## Crystals of three elements: calculated minimum direct gaps

The table lists 10 crystals of three elements with their minimum direct gaps, calculated with TASK in GPAW. A relaxation with HSE06 preceded these calculations and fixed the structures. Unlike the other columns, the mean atomic mass comes directly from the formula, not from the calculations.

```
crystal           minimum direct gap (eV)  mean atomic mass (u)
SnPb5Se6 (C2/m)                       1.0                 135.7
Ba2SnO4 (I4/mmm)                      4.7                  65.3
Ca5TeSe4 (I4/m)                       3.7                  64.4
GaInS2 (R3m)                          1.9                  62.2
Mg4TeSe3 (Pm-3m)                      3.4                  57.7
LiTaO3 (R3c)                          4.9                  47.2
Cu2SiS3 (Cmc2_1)                      2.2                  41.9
NaNbO3 (P4mm)                         3.5                  32.8
TiZnO3 (I4/mcm)                       3.1                  32.2
CaTiO3 (I4/mcm)                       3.1                  27.2
```

The minimum direct gap and the mean atomic mass vary here without a clear connection. The largest minimum direct gap belongs to LiTaO3, at 4.9 eV. The smallest belongs to SnPb5Se6, at 1.0 eV. A mean minimum direct gap of 3.9 eV holds for the 5 crystals that contain oxygen, against 2.4 eV for the rest.